### Elemental crystals: calculated mean nearest-neighbour distance and shear modulus

Using SIESTA 5.4.2 with AM05, I obtained mean nearest-neighbour distance and shear modulus for 12 elemental crystals. These are listed in the table.

| crystal | mean nearest-neighbour distance (Å) | shear modulus (GPa) |
|---|---|---|
| C (diamond) | 1.5429 | 517.03 |
| W (bcc) | 2.7334 | 162.23 |
| Mo (bcc) | 2.7115 | 128.46 |
| Si (I4_1/amd) | 2.4790 | 52.46 |
| Ge (diamond) | 2.4842 | 49.88 |
| Ge (P6_3/mmc) | 2.4775 | 49.26 |
| Hf (fcc) | 3.1220 | 46.61 |
| Sn (P6_3/mmc) | 2.8472 | 23.93 |
| Sn (diamond) | 2.8503 | 22.84 |
| Sc (bcc) | 3.1476 | 13.29 |
| Na (bcc) | 3.6252 | 4.51 |
| Li (bcc) | 2.9695 | 4.15 |

On the whole, a higher shear modulus goes with a smaller mean nearest-neighbour distance in this table. W and Ge (P6_3/mmc) are an exception. W has the higher shear modulus (162.23 GPa against 49.26 GPa). Yet its mean nearest-neighbour distance is larger, at 2.7334 Å against 2.4775 Å. I record a further deviation for Hf relative to Sn (diamond): the shear modulus of Hf (46.61 GPa) is higher than that of Sn (diamond) (22.84 GPa), whereas the mean nearest-neighbour distance of Hf (3.1220 Å) is larger than that of Sn (diamond) (2.8503 Å).